Each of the 11 crystals with the bcc structure below was calculated with PBEsol+D3(BJ) in GPAW, and the table gives the resulting volume per atom and density.

```
crystal  volume per atom (Å³)  density (g/cm³)
Ni                      10.32             9.44
Sb                      24.64             8.21
Fe                      10.71             8.66
Zn                      13.54             8.02
Pb                      27.99            12.29
Pt                      14.75            21.96
W                       15.33            19.91
Ta                      17.10            17.57
V                       12.48             6.78
Ti                      15.60             5.09
Au                      16.80            19.47
```

The largest volume per atom in the set belongs to Pb at 27.99 Å³, the smallest to Ni at 10.32 Å³. Knowing the volume per atom of a crystal in this set says little about its density. Density in g/cm³ = 1.6605 × (mean atomic mass in u) / (volume per atom in Å³).